## Crystals that contain zinc and their degree of spin polarisation near the Fermi level, maximum atomic spin moment and Fermi velocity

We used VASP with revTPSS to calculate the degree of spin polarisation near the Fermi level, maximum atomic spin moment and Fermi velocity of 8 crystals that contain zinc. The table shows the values. The crystal structures had been relaxed beforehand with PBE. The mean atomic mass needs no calculation. It follows from the formula.

```
crystal  structure  degree of spin polarisation (%)  max. spin moment of an atom (μB)  mean Fermi velocity (×10⁵ m/s)  mean atomic mass (u)
Mn2ZnAu     P4/mmm                             37.6                               3.7                           5.166                  93.1
ZnCuO2       P-4m2                             69.4                               0.6                           2.012                  40.2
Mn2ZnCu     P4/mmm                             50.5                               3.5                           3.491                  59.7
Mn2ZnPd     P4/mmm                             36.4                               3.7                           5.256                  70.4
MnZn3        P-6m2                             16.7                               2.8                           3.981                  62.8
Mn2ZnCd     P4/mmm                             53.4                               3.3                           3.388                  71.9
Mn2ZnAg     P4/mmm                             63.0                               3.5                           3.610                  70.8
ZnFe2Co     P4/mmm                             62.3                               2.6                           3.706                  59.0
```

Of all entries, Mn2ZnPd has the highest Fermi velocity (5.256 ×10⁵ m/s). ZnCuO2 has the lowest (2.012 ×10⁵ m/s). The degree of spin polarisation near the Fermi level tends to be lower in crystals whose Fermi velocity is higher. The tendency does not hold for Mn2ZnAg and Mn2ZnCd. Although the Fermi velocity of Mn2ZnAg is higher (3.610 ×10⁵ m/s against 3.388 ×10⁵ m/s), its degree of spin polarisation near the Fermi level is higher (63.0 % against 53.4 %). Going down the group, the Fermi velocity grows step by step: Mn2ZnCu 3.491 ×10⁵ m/s, Mn2ZnAg 3.610 ×10⁵ m/s, Mn2ZnAu 5.166 ×10⁵ m/s.